Electron affinity and band gap of films with (100) faces that contain phosphorus

Using revPBE as implemented in GPAW, the electron affinity and band gap of 9 films with (100) faces that contain phosphorus were calculated. The results are shown below. Structural relaxation had been done earlier, with PBE.

```
crystal,crystal structure,film,electron affinity (eV),band gap (eV)
Al4GaAs2P3(100),Imm2,4.0 Å,3.6,2.2
Ga4SbAsP2(100),–,"8 Å, Sb at the surface",3.6,1.5
Ga2AsP(100),–,"8 Å, As at the surface",3.6,1.7
Ga4AsP2N(100),–,"8 Å, N at the surface",3.9,1.4
AlGa2P2N(100),Imm2,3.6 Å,3.9,1.2
Al4Ga2As3P3(100),–,"8 Å, P at the surface",4.1,1.3
GaPSe4(100),I-4,9.0 Å,4.2,1.3
Ga3As2P(100),Imm2,6.0 Å,4.6,0.5
AlGa4P5(100),Imm2,5.8 Å,4.9,0.6
```

As a rule, though with some exceptions, the crystals with the larger band gaps have the smaller electron affinities. Not every pair follows the pattern. For Al4Ga2As3P3(100) and AlGa2P2N(100), the band gaps are 1.3 eV and 1.2 eV, so Al4Ga2As3P3(100) has the larger band gap, yet the electron affinities are 4.1 eV and 3.9 eV, and the electron affinity of Al4Ga2As3P3(100) is the larger one. The 6 crystals that contain arsenic have a mean electron affinity of 3.9 eV, and the others one of 4.3 eV.